Using VASP with LDA, I obtained density and mean nearest-neighbour distance for 11 crystals that contain indium. These are listed in the table. I did not calculate the mean atomic mass. It is taken from the formula of each crystal.

```
crystal             density (g/cm³)  mean nearest-neighbour distance (Å)  mean atomic mass (u)
InHO2 (Pnnm)                   6.40                                1.451                 36.96
Ga7InN8 (P3m1)                 6.42                                1.939                 44.68
AlGaIn2N4 (Cm)                 6.22                                1.958                 47.80
GaInO3 (R3c)                   7.19                                1.964                 46.51
Y2AlGa2InN6 (P1)               5.65                                1.974                 45.26
AlIn5N6 (P31m)                 6.69                                2.027                 57.09
GaInO2 (P6_3/mmc)              7.30                                2.046                 54.14
Ga3InSb4 (R3m)                 5.75                                2.642                101.38
InCuAg (P3m1)                  9.90                                2.657                 95.41
YInAg2Te4 (P222_1)             5.81                                2.754                116.23
In4Bi3Sb (P-43m)               6.94                                2.842                151.00
```

Of all the crystals, InCuAg has the highest density, at 9.90 g/cm³, and Y2AlGa2InN6 has the lowest, at 5.65 g/cm³. I see no clear relation between the mean nearest-neighbour distance and the density in this table.